Point defects in crystals that contain potassium, maximum shift of a host atom, outward shift of the neighbours and density of states near the Fermi level

Data: maximum shift of a host atom, outward shift of the neighbours and density of states near the Fermi level of 8 point defects in crystals that contain potassium, each value calculated in the unnamed code with PBEsol.

| crystal | crystal structure | defect | max. shift of a host atom (Å) | mean outward shift of neighbours (Å) | DOS within 0.4 eV of the Fermi level (states/eV per atom) |
|---|---|---|---|---|---|
| KNi2Se2 | I4/mmm | Ni vacancy, cell of 24 atoms | 0.04 | -0.019 | 1.0 |
| KHg2 | Imma | K vacancy, cell of 23 atoms | 0.09 | -0.043 | 0.5 |
| KFe2As2 | I4/mmm | Fe vacancy, cell of 24 atoms | 0.13 | -0.047 | 0.7 |
| KFeF3 | I4/mcm | F vacancy (site 2 of 2), cell of 29 atoms | 0.15 | -0.128 | 0.7 |
| K2RhF6 | P-3m1 | K vacancy, cell of 26 atoms | 0.17 | 0.055 | 0.5 |
| KLaTaFeO6 | P4mm | O vacancy (site 4 of 4), cell of 29 atoms | 0.31 | -0.173 | 0.3 |
| K2Mg3Ga3 | R3m | Mg vacancy (next to 4 Ga, 4 K and 6 Mg), cell of 31 atoms | 0.51 | 0.013 | 0.4 |
| K2AuBr4 | P4/mmm | Br-on-Au antisite, cell of 28 atoms | 0.62 | 0.620 | 0.3 |

In most cases, a crystal whose density of states near the Fermi level is higher has a smaller maximum shift of a host atom. An exception: the F vacancy in KFeF3, with a higher density of states near the Fermi level than the K vacancy in KHg2 (0.7 states/eV per atom against 0.5 states/eV per atom), has a maximum shift of a host atom of 0.15 Å, which is larger than the 0.09 Å of the K vacancy in KHg2.